## Calculated density of states near the Fermi level, maximum atomic spin moment and degree of spin polarisation near the Fermi level of crystals that contain iron

For 9 crystals that contain iron, the density of states near the Fermi level, maximum atomic spin moment and degree of spin polarisation near the Fermi level were calculated with PBE, using FLEUR. The results are collected in the following table. The calculations started from structures that had already been relaxed with rev-vdW-DF2.

| crystal | structure | DOS within 0.2 eV of the Fermi level (states/eV per atom) | max. spin moment of an atom (μB) | degree of spin polarisation (%) |
|---|---|---|---|---|
| CrFeCl4 | Cm | 0.52 | 3.52 | 61 |
| FeTe2 | CdI2 type | 1.14 | 1.21 | 66 |
| FeI2 | P-3m1 | 1.01 | 3.39 | 99 |
| FeI2 | CdI2 type | 1.01 | 3.40 | 99 |
| FeCl2 | R-3m | 0.76 | 3.55 | 100 |
| FeBr2 | P-3m1 | 0.88 | 3.48 | 100 |
| FeCl2 | CdI2 type | 0.76 | 3.53 | 100 |
| FeBr2 | CdI2 type | 0.88 | 3.49 | 100 |
| FeCl2 | P-3m1 | 0.76 | 3.52 | 100 |

Crystals with a higher density of states near the Fermi level tended to have a smaller maximum atomic spin moment. An exception was found in FeCl2 (R-3m) and CrFeCl4. Although the density of states near the Fermi level was higher for FeCl2 (R-3m) (0.76 states/eV per atom) than for CrFeCl4 (0.52 states/eV per atom), the maximum atomic spin moment of FeCl2 (R-3m) was larger: 3.55 μB against 3.52 μB. The series FeCl2 (CdI2 type) 3.53 μB, FeBr2 (CdI2 type) 3.49 μB, FeI2 (CdI2 type) 3.40 μB showed a steady fall of the maximum atomic spin moment as one element was replaced by the next one down its group. Among the crystals of the table, FeCl2 (R-3m) had the largest maximum atomic spin moment, at 3.55 μB, and FeTe2 the smallest, at 1.21 μB.